### Calculated formation energy, Poisson's ratio and longitudinal speed of sound of crystals of space group P6_3mc

For each of the 8 crystals of space group P6_3mc below, the formation energy, Poisson's ratio and longitudinal speed of sound were calculated with LDA, using CP2K 2026.2.

```
crystal,formation energy (eV/atom),Poisson's ratio,longitudinal speed of sound (km/s)
SnC,0.83,0.21,6.35
CaGe2,-0.53,0.23,4.87
ZnHgS2,-0.57,0.35,4.05
CaHgSO,-1.61,0.38,4.00
ZnHgSe2,-0.41,0.35,3.55
RbSnAs,-0.40,0.25,3.38
HgZnTe2,-0.26,0.33,3.24
CsSnAs,-0.40,0.26,3.20
```

The formation energy and the Poisson's ratio tend to move in opposite directions across the table. Compare HgZnTe2 and CaGe2: the Poisson's ratio is higher for HgZnTe2 (0.33 as opposed to 0.23), yet the formation energy of HgZnTe2 is higher, at -0.26 eV/atom against -0.53 eV/atom.